# Computed net spin moment per atom, surface energy and work function of some films with (001) faces

The table collects calculated net spin moment per atom, surface energy and work function for 9 films with (001) faces. The method was LDA, and the program VASP.

```
crystal	crystal structure	film	net moment per atom (μB)	surface energy (J/m²)	work function (eV)
NiWO4(001)	P2/c	9.7 Å	0.323	1.6	6.236
MnMoO4(001)	P2/c	9.5 Å	0.503	1.4	5.280
FeB(001)	Pnma	7.9 Å	0.725	3.7	5.170
MnSi(001)	P2_13	6.7 Å	0.756	2.8	4.634
MnGe(001)	P2_13	6.9 Å	0.860	1.9	4.582
Co3Cu2(001)	Immm	18.2 Å	0.903	3.3	4.600
MnZnTe2(001)	Pnnm	8.3 Å	1.076	0.5	4.883
MnSe(001)	rock salt	7.7 Å	2.095	0.6	4.381
GdSb(001)	rock salt	9.2 Å	3.493	0.7	4.155
```

On the whole, the work function is smaller where the net spin moment per atom is larger, though the tendency is not without exceptions. Not every pair fits, however. For MnZnTe2(001) and MnGe(001) the net spin moment per atom is 1.076 μB and 0.860 μB, and the work function is 4.883 eV and 4.582 eV, so the larger net spin moment per atom here goes with the larger work function.